Density and volume per atom of crystals of space group P3m1 from calculation

The following table reports calculated density and volume per atom for 10 crystals of space group P3m1, obtained with LDA in GPAW 26.7.0. The column for the mean atomic mass contains values derived from the chemical formulae, not from the calculations.

\begin{tabular}{lrrr}
\hline
crystal & density (g/cm³) & volume per atom (Å³) & mean atomic mass (u) \\
\hline
AlInSbN & 5.586 & 20.63 & 69 \\
AlGa2N3 & 5.194 & 11.11 & 35 \\
AlInSbAs & 5.080 & 27.66 & 85 \\
ZnCd2S3 & 4.879 & 21.92 & 64 \\
AlInSbP & 4.647 & 26.31 & 74 \\
Al2BSb3 & 4.835 & 24.62 & 72 \\
LiInSe2 & 4.713 & 24.64 & 70 \\
Mo3Si5C8 & 4.952 & 10.99 & 33 \\
In2SbAs & 5.878 & 30.11 & 107 \\
W2Te3Se & 10.120 & 22.68 & 138 \\
\hline
\end{tabular}

A higher mean atomic mass is, for most of the crystals, accompanied by a larger volume per atom. This trend is not without exceptions. W2Te3Se has a higher mean atomic mass than AlInSbP (138 u against 74 u), yet its volume per atom is smaller (22.68 Å³ against 26.31 Å³).